Calculations with SevenNet-0+D3(BJ) in SevenNet gave the formation energy and mean nearest-neighbour distance shown here for 11 crystals of three elements. The mean atomic mass derives from the composition alone and was not part of the calculations.

| crystal | structure | formation energy (eV/atom) | mean atomic mass (u) | mean nearest-neighbour distance (Å) |
|---|---|---|---|---|
| ZrHfS4 | I4_1/a | -1.55 | 66 | 2.541 |
| CdSnO2 | Cm | -1.19 | 66 | 2.145 |
| CuInS2 | Ama2 | -0.52 | 61 | 2.322 |
| GaSBr | Pmmn | -0.84 | 61 | 2.437 |
| AlBiO3 | I4/mcm | -2.21 | 57 | 2.014 |
| LaYO3 | P3m1 | -3.56 | 55 | 2.334 |
| MgZnCl4 | C2/m | -1.65 | 39 | 2.468 |
| CaZn3O4 | Cm | -1.80 | 38 | 2.014 |
| BaAl2O4 | P6_322 | -3.15 | 36 | 1.920 |
| Mg2ZnO3 | Immm | -2.39 | 27 | 2.101 |
| Mg2SiO4 | P-3m1 | -2.88 | 20 | 1.775 |

The highest formation energy in the table belongs to CuInS2 (-0.52 eV/atom), the lowest formation energy to LaYO3 (-3.56 eV/atom). Crystals with a higher formation energy tend to have a higher mean atomic mass.

The tendency does not hold in every case. Compare Mg2ZnO3 and LaYO3: the former has the higher formation energy (-2.39 eV/atom against -3.56 eV/atom), but its mean atomic mass is lower (27 u against 55 u). Likewise, CuInS2 has a higher formation energy than ZrHfS4 (-0.52 eV/atom and -1.55 eV/atom), but a lower mean atomic mass (61 u and 66 u). Averaged over the 3 crystals that contain sulfur, the formation energy is -0.97 eV/atom. Over the others it is -2.35 eV/atom.